Calculated mean nearest-neighbour distance and density of states near the Fermi level of films with (001) faces

Using VASP 6.6.1 and PBE, we calculated the mean nearest-neighbour distance and density of states near the Fermi level for 13 films with (001) faces, and the table shows the results.

```
crystal          crystal structure                     film  mean nearest-neighbour distance (Å)  DOS within 0.2 eV of the Fermi level (states/eV per atom)
Pd(001)                        fcc                   11.6 Å                                 2.77                                                      2.209
Pd3Pt2(001)                   Immm                   13.9 Å                                 2.74                                                      2.085
Ir(001)                        fcc                    7.7 Å                                 2.67                                                      1.538
Co(001)                        fcc                   14.1 Å                                 2.46                                                      1.186
Zr2AlNi(001)                     –   8 Å, Al at the surface                                 2.63                                                      0.975
In(001)                        bcc                    5.7 Å                                 3.28                                                      0.603
NiSb2(001)                    Pnnm                    7.8 Å                                 2.49                                                      0.579
HfN(001)                 rock salt                    4.5 Å                                 2.24                                                      0.474
NiSi(001)                        –  11 Å, Ni at the surface                                 2.33                                                      0.367
Mg2Ag5(001)                   C2/m                   19.8 Å                                 2.88                                                      0.284
Li2AgAu2(001)                    –   7 Å, Li at the surface                                 2.67                                                      0.277
YBi(001)                 rock salt                   12.7 Å                                 3.12                                                      0.144
Mg2CuAgAs2(001)              P-4m2                   13.3 Å                                 2.73                                                      0.093
```

- No crystal in the table exceeds the density of states near the Fermi level of Pd(001), at 2.209 states/eV per atom, and none falls below that of Mg2CuAgAs2(001), at 0.093 states/eV per atom.
- There is no clear trend linking density of states near the Fermi level and mean nearest-neighbour distance among these crystals.
- The 3 crystals that contain silver have a mean density of states near the Fermi level of 0.218 states/eV per atom, compared with 1.016 states/eV per atom for the rest.